# Substitution energy, distance to the site's neighbours and density of states near the Fermi level across arsenic-doped crystals

The table lists the substitution energy, distance to the site's neighbours and density of states near the Fermi level of 15 arsenic-doped crystals, calculated with r2SCAN in VASP.

| crystal | crystal structure | defect | substitution energy (eV) | mean distance to neighbours (Å) | DOS within 0.4 eV of the Fermi level (states/eV per atom) |
|---|---|---|---|---|---|
| Au | fcc | As-doped, cell of 27 atoms | 0.7 | 2.926 | 0.26 |
| Ti4AlGeC2 | P-6m2 | As-doped, cell of 32 atoms | -0.3 | 2.900 | 0.39 |
| Nb3Sn | Pm-3n | As-doped, cell of 32 atoms | -0.8 | 2.877 | 1.03 |
| Pd | fcc | As-doped, cell of 27 atoms | -1.2 | 2.751 | 1.51 |
| Rh3Pb2Se2 | R-3m | As-doped, cell of 28 atoms | 0.8 | 2.647 | 0.50 |
| Nb2PC | P6_3/mmc | As-doped, cell of 32 atoms | 0.6 | 2.631 | 0.33 |
| Sr3LaSi8 | R32 | As-doped, cell of 24 atoms | -0.3 | 2.566 | 0.32 |
| HfTi3Si8 | Amm2 | As-doped, cell of 36 atoms | 0.6 | 2.546 | 0.30 |
| Ir2P | antifluorite | As-doped, cell of 24 atoms | 1.3 | 2.464 | 0.31 |
| Ta4N5 | I4/m | As-doped, cell of 36 atoms | 4.9 | 2.412 | 0.26 |
| Si3Ge2C | P3m1 | As-doped, cell of 24 atoms | -0.1 | 2.361 | 0.12 |
| Si5C | P-6m2 | As-doped, cell of 36 atoms | 0.2 | 2.353 | 0.15 |
| Co3NiSi8 | Pm-3m | As-doped, cell of 24 atoms | 0.8 | 2.322 | 0.23 |
| Si3GeC2 | I-4m2 | As-doped, cell of 30 atoms | -0.2 | 2.305 | 0.11 |
| Si4GeC3 | P-43m | As-doped, cell of 32 atoms | -1.4 | 2.239 | 0.04 |

Broadly, a larger distance to the site's neighbours goes with a higher density of states near the Fermi level in this set. Compare As-doped Au and As-doped Nb2PC: As-doped Au has the larger distance to the site's neighbours, 2.926 Å against 2.631 Å, yet its density of states near the Fermi level of 0.26 states/eV per atom is lower than the 0.33 states/eV per atom found for As-doped Nb2PC. In this set, the density of states near the Fermi level is highest for As-doped Pd (1.51 states/eV per atom) and lowest for As-doped Si4GeC3 (0.04 states/eV per atom). The distance to the site's neighbours of As-doped Ti4AlGeC2 is 2.900 Å and that of As-doped Nb3Sn is 2.877 Å, nearly equal, but the densities of states near the Fermi level differ clearly, 0.39 states/eV per atom versus 1.03 states/eV per atom. Each defect is neutral, with its energy given for atoms exchanged with the pure elements.